**A survey of estimated Vickers hardness and Debye temperature in crystals of space group Pm**

For 10 crystals of space group Pm, we collect here the estimated Vickers hardness and Debye temperature as calculated with r2SCAN using the unnamed plane-wave code.

```
crystal,estimated Vickers hardness (GPa),elastic Debye temperature (K)
Al4As3P,6.85,430
Al4SbAsP2,6.62,424
Ga3InAs2P2,6.78,354
Al2GaInP4,7.00,434
In2AsP,4.75,273
AlGaIn2P4,6.37,375
Al2In2As3P,5.68,328
Ga4Sb2AsP,6.27,318
Si7Sn,8.95,524
GaIn3P4,5.72,329
```

The estimated Vickers hardness and the Debye temperature tend to rise together, with a higher estimated Vickers hardness generally accompanied by a higher Debye temperature. Ga3InAs2P2 does not fit this tendency: its estimated Vickers hardness is higher than that of Al4SbAsP2 (6.78 GPa against 6.62 GPa), yet its Debye temperature is lower (354 K against 424 K). The highest Debye temperature in the table belongs to Si7Sn (524 K), and the lowest to In2AsP (273 K).